Below: work function and density of states near the Fermi level for 8 films that contain tungsten, as calculated with r2SCAN in VASP 6.6.1. The calculations started from structures already relaxed with PBEsol.

| crystal | crystal structure | film | work function (eV) | DOS within 0.2 eV of the Fermi level (states/eV per atom) |
|---|---|---|---|---|
| Ta2Nb3WC6(100) | C2/m | 4.7 Å | 4.061 | 0.560 |
| W2Ge3As(101) | – | 12 Å, As at the surface | 4.823 | 0.277 |
| IrWO4(001) | P2_1/c | 7.8 Å | 4.935 | 0.435 |
| WP2(010) | Cmc2_1 | 16.7 Å | 4.997 | 0.276 |
| NbWMo(11-20) | P3m1 | 9.0 Å | 4.534 | 0.641 |
| TaWMo(100) | Fmm2 | 7.9 Å | 4.066 | 0.914 |
| TiWSi2Ge2(100) | C2 | 8.3 Å | 4.457 | 0.502 |
| WSiGe(010) | Cm | 4.6 Å | 4.635 | 0.597 |

The highest density of states near the Fermi level in the table was found for TaWMo(100), at 0.914 states/eV per atom. The lowest density of states near the Fermi level was that of WP2(010), at 0.276 states/eV per atom. Crystals with a higher density of states near the Fermi level mostly had a smaller work function. Against this tendency, the work function of NbWMo(11-20) (4.534 eV) was larger than that of Ta2Nb3WC6(100) (4.061 eV), even though NbWMo(11-20) had the higher density of states near the Fermi level (0.641 states/eV per atom against 0.560 states/eV per atom).